For this report, the distance to the site's neighbours and change in volume per atom of 13 point defects in crystals that contain germanium were calculated with GFN1-xTB using tblite, and the results are collected in the following table.

| crystal | crystal structure | defect | mean distance to neighbours (Å) | change in volume (%) |
|---|---|---|---|---|
| Si5Ge3 | P3m1 | Sb-doped, −3% biaxial strain in the (0001) plane, cell of 32 atoms | 2.61 | 0.9 |
| Si3Ge2Sn | P3m1 | Al-doped, cell of 24 atoms | 2.50 | 0.7 |
| SiGe5Sn2 | I-4 | Al-doped, cell of 32 atoms | 2.46 | 0.2 |
| Si2Ge2Sn | R3m | P-doped, cell of 30 atoms | 2.56 | -0.1 |
| Ge9Sn | R3m | Si-doped, cell of 30 atoms | 2.50 | -0.3 |
| Si3Ge7 | R3m | P-doped, cell of 40 atoms | 2.51 | -0.4 |
| GeSn | zinc blende | 25% P | 2.60 | -0.9 |
| Si2Ge | Cm | 6.25% P | 2.41 | -1.3 |
| Si3Ge | Fmm2 | 8.33% P | 2.44 | -1.3 |
| SiGe3 | P3m1 | B-doped, cell of 32 atoms | 2.25 | -2.7 |
| GeC | P6_3mc | B-doped, cell of 36 atoms | 1.75 | -3.0 |
| Ge2Sn | P-3m1 | B-doped, cell of 24 atoms | 2.28 | -3.7 |
| Si4Ge3Sn | P3m1 | B-doped, cell of 32 atoms | 2.12 | -5.3 |

Of all the crystals in the table, Sb-doped Si5Ge3 has the largest distance to the site's neighbours at 2.61 Å, while B-doped GeC has the smallest distance to the site's neighbours at 1.75 Å. In most cases, the crystals with a larger change in volume per atom are also the ones whose distance to the site's neighbours is larger, so the two properties tend to rise together. Al-doped SiGe5Sn2 does not follow this trend, however: its change in volume per atom is larger than that of GeSn with 25% P (0.2 % against -0.9 %), yet its distance to the site's neighbours, 2.46 Å, is smaller than the 2.60 Å of GeSn with 25% P. This is not the only exception, as the values for Al-doped Si3Ge2Sn and P-doped Si2Ge2Sn show too: at 0.7 %, the change in volume per atom of Al-doped Si3Ge2Sn is larger than the -0.1 % of P-doped Si2Ge2Sn, but the distance to the site's neighbours of Al-doped Si3Ge2Sn, 2.50 Å, is smaller than the 2.56 Å of P-doped Si2Ge2Sn.